**Calculated density of states near the Fermi level, surface energy and work function of films with (010) faces**

For each of 7 films with (010) faces, the table gives density of states near the Fermi level, surface energy and work function. Values are results of PBEsol calculations carried out with GPAW.

```
crystal,crystal structure,film,DOS within 0.2 eV of the Fermi level (states/eV per atom),surface energy (J/m²),work function (eV)
NiSi(010),Pmmn,9.8 Å,0.357,1.92,4.980
AgAu(010),Pmmn,12.1 Å,0.322,1.16,4.712
Zr2ZnNiGe2(010),Immm,5.7 Å,0.892,2.11,4.202
ZrTe(010),Pnma,3.7 Å,1.100,0.91,3.923
CoB(010),Cmcm,3.6 Å,0.955,2.93,5.174
TaNb(010),Cmmm,7.0 Å,1.311,2.47,4.795
PtGe2(010),Pnnm,12.4 Å,0.436,1.29,4.619
```

The largest work function in the table belongs to CoB(010) (5.174 eV), the smallest to ZrTe(010) (3.923 eV). The surface energy and the work function broadly rise together: a higher surface energy usually comes with a larger work function. Zr2ZnNiGe2(010) and AgAu(010) do not follow this tendency. Zr2ZnNiGe2(010) has the higher surface energy (2.11 J/m² against 1.16 J/m²), but its work function (4.202 eV) is smaller than that of AgAu(010) (4.712 eV).